Crystals that contain scandium, with calculated density and Young's modulus

For 10 crystals that contain scandium we calculated the density and Young's modulus with PBE, using GPAW, and collected the results in the table below. Unlike the other columns, the mean atomic mass does not come from the calculations but from the formula of each crystal.

```
crystal     structure  density (g/cm³)  Young's modulus (GPa)  mean atomic mass (u)
YScP2O8         I-4m2            3.870                    170                  27.0
ScGe4Sn3        Pm-3m            6.037                     33                  86.5
ScZn2Au       Heusler            9.333                     99                  93.2
Sc2PI3         P4/mmm            4.582                     68                  83.6
ScBN2          P4/mmm            3.720                    305                  20.9
ScSi3      Cu3Au type            3.436                    115                  32.3
Sc2PCl3        P4/mmm            2.759                     91                  37.9
YSc2N3           Immm            4.870                    332                  36.8
ScTaO4           Cmmm            6.601                    242                  48.3
Cs2ScInF6       Fm-3m            4.231                     28                  54.0
```

Across the table, a higher Young's modulus tends to go with a lower mean atomic mass. Compare ScZn2Au with Cs2ScInF6. Although ScZn2Au has the higher Young's modulus (99 GPa, against 28 GPa), its mean atomic mass of 93.2 u is higher than the 54.0 u of Cs2ScInF6. The same happens for YSc2N3 and YScP2O8. Although YSc2N3 has a higher Young's modulus (332 GPa, against 170 GPa for YScP2O8), its mean atomic mass is higher, at 36.8 u compared with 27.0 u. YSc2N3 has the highest Young's modulus in the table, at 332 GPa. The lowest Young's modulus belongs to Cs2ScInF6, at 28 GPa.